Computed densities of states near the Fermi level for crystals that contain tin

Using GPAW with PBE, the densities of states near the Fermi level were calculated for 14 crystals that contain tin, and the results are collected below. The crystal structures had been relaxed beforehand with PBEsol. The mean atomic mass is not a calculated result but follows directly from the chemical formula.

```
crystal              DOS within 0.2 eV of the Fermi level (states/eV per atom)  mean atomic mass (u)
PtSn (NiAs type)                                                         0.366                156.90
GeSnPb3C3 (Pm)                                                           0.183                106.12
CuAg2Sn (Pm)                                                             0.272                 99.50
SiGe2Sn3 (P3m1)                                                          0.142                 88.25
CoCuAgSn (Pmm2)                                                          0.443                 87.26
Ni4CuPdSn2 (R-3m)                                                        0.550                 80.27
Ni2CuSn (Ama2)                                                           0.580                 74.91
SiGe2Sn (Fmm2)                                                           0.048                 73.01
Li2AgSn2 (I4_1/amd)                                                      0.240                 71.83
Ti2ZnSn (Pmmm)                                                           0.759                 69.96
GeSnPCl (R3m)                                                            0.084                 64.44
Si3Ge2Sn (P3m1)                                                          0.069                 58.04
Sr2RuSnO6 (P4/mmm)                                                       0.333                 49.10
Si4GeSnC2 (Pm)                                                           0.251                 40.96
```

In terms of density of states near the Fermi level, Ti2ZnSn (0.759 states/eV per atom) and SiGe2Sn (0.048 states/eV per atom) mark the two ends of the range. Comparing mean atomic mass with density of states near the Fermi level across the table reveals no clear trend.

Of the crystals listed, 6 contain germanium. Their mean density of states near the Fermi level is 0.130 states/eV per atom, while that of the others is 0.443 states/eV per atom. A close agreement in mean atomic mass between SiGe2Sn3 (88.25 u) and CoCuAgSn (87.26 u) is not reflected in their density of states near the Fermi level, which is 0.142 states/eV per atom for SiGe2Sn3 and 0.443 states/eV per atom for CoCuAgSn.